Minimum direct gaps of crystals that contain barium, as calculated

For 13 crystals that contain barium we calculated the minimum direct gaps with r2SCAN in Quantum ESPRESSO, and the table collects the results. Before any of this, the structures had already been relaxed with PBE. We didn't compute the mean atomic mass. It is set by the formula of each crystal.

\begin{tabular}{lrr}
\hline
crystal & minimum direct gap (eV) & mean atomic mass (u) \\
\hline
BaBPF10 (P-62m) & 8.16 & 28.39 \\
BaSrF4 (P4/mmm) & 7.23 & 50.16 \\
BaMgC2O6 (R-3m) & 4.79 & 28.17 \\
BaReH9 (P6\_3/mmc) & 4.32 & 30.24 \\
BaCaZr2O6 (P4/mmm) & 4.14 & 45.59 \\
Ba2ZrO4 (I4/mmm) & 3.78 & 61.41 \\
Ba2ZrTiO6 (Amm2) & 3.65 & 50.97 \\
Ba4ZrHf2TiO12 (I4mm) & 3.18 & 61.87 \\
Ba2ZrTiO6 (P4mm) & 2.92 & 50.97 \\
BaSrTi2O6 (Amm2) & 2.74 & 41.67 \\
BaS2 (C2/c) & 1.89 & 67.15 \\
Ba2ZrS4 (I4/mmm) & 1.15 & 70.59 \\
BaSrZr2S6 (P-6m2) & 0.20 & 59.98 \\
\hline
\end{tabular}

Roughly speaking, the crystals with the higher mean atomic mass are the ones with the smaller minimum direct gap, though there are exceptions. One pair that breaks the pattern is Ba2ZrO4 and BaSrTi2O6. The mean atomic mass of Ba2ZrO4 is 61.41 u and that of BaSrTi2O6 is 41.67 u, yet the minimum direct gap of Ba2ZrO4, 3.78 eV, is larger than the 2.74 eV of BaSrTi2O6. The minimum direct gap is largest for BaBPF10 (8.16 eV) and smallest for BaSrZr2S6 (0.20 eV). Group the crystals into those that contain sulfur, 3 of them, and the others. The mean minimum direct gap is 1.08 eV for the first group and 4.49 eV for the second.